Given: the maximum atomic spin moment and maximum shift of a host atom of 8 point defects in crystals that contain cobalt, as calculated with PBE in the unnamed code.

```
crystal      crystal structure                                                                       defect  max. spin moment of an atom (μB)  max. shift of a host atom (Å)
Co8Si3Ge                    Pm                                             O interstitial, cell of 25 atoms                               0.9                          0.518
LiCo2O4                   P2/m                                    O vacancy (5-fold site), cell of 27 atoms                               0.4                          0.355
Ti4Co7Ge6                Im-3m                                          Co-on-Ge antisite, cell of 34 atoms                               1.5                          0.258
Ta4Co2N                  Fd-3m                                             H interstitial, cell of 29 atoms                               0.7                          0.085
Fe5CoNi2Pd2               P2/m                                          Ni-on-Pd antisite, cell of 30 atoms                               2.9                          0.060
LiCoO2                    R-3m  Co-on-Li antisite, +2% biaxial strain in the (0001) plane, cell of 28 atoms                               1.8                          0.055
Al3FeCo4                 Im-3m                                          Co-on-Al antisite, cell of 32 atoms                               2.7                          0.028
Fe3CoB2                   Fmm2             Co-on-Fe antisite (next to 4 B, 4 Co and 7 Fe), cell of 36 atoms                               2.0                          0.010
```

Where the maximum shift of a host atom is larger, the maximum atomic spin moment tends to be smaller. The tendency does not hold for the Ni-on-Pd antisite in Fe5CoNi2Pd2 against the Co-on-Fe antisite in Fe3CoB2. With a maximum shift of a host atom of 0.060 Å against 0.010 Å, the Ni-on-Pd antisite in Fe5CoNi2Pd2 still has a maximum atomic spin moment of 2.9 μB, which is larger than the 2.0 μB of the Co-on-Fe antisite in Fe3CoB2. The maximum shift of a host atom ranges from 0.010 Å for the Co-on-Fe antisite in Fe3CoB2 to 0.518 Å for the O interstitial in Co8Si3Ge.